### Computed mean nearest-neighbour distance and band gap of crystals that contain zinc

This table collects calculated mean nearest-neighbour distance and band gap for 10 crystals that contain zinc. The calculations used PBE and were carried out in VASP 6.6.1.

| crystal | mean nearest-neighbour distance (Å) | band gap (eV) |
|---|---|---|
| Y2ZnCu (Heusler) | 3.0575 | 0.00 |
| ZnNi2Cu (Heusler) | 2.4783 | 0.00 |
| Mg2ZnAg3 (R-3m) | 2.7697 | 0.00 |
| MnZn2Cu (P4/mmm) | 2.6265 | 0.00 |
| ZnBi3N (Pm-3m) | 2.6861 | 0.00 |
| MnZnCd2Te4 (Cm) | 2.7406 | 0.59 |
| K2Zn2CO (P-6m2) | 2.4206 | 0.00 |
| Zn2PbSbP (P4mm) | 2.7177 | 0.00 |
| Mg3ZnSe3S (Cm) | 2.4899 | 2.11 |
| ZnCu2PbS4 (I-4) | 2.3581 | 0.00 |

Y2ZnCu shows the largest mean nearest-neighbour distance in the table (3.0575 Å). The smallest mean nearest-neighbour distance belongs to ZnCu2PbS4 (2.3581 Å). The band gap and the mean nearest-neighbour distance show no clear relation in this table.

PBE usually gives band gaps that are smaller than measured values.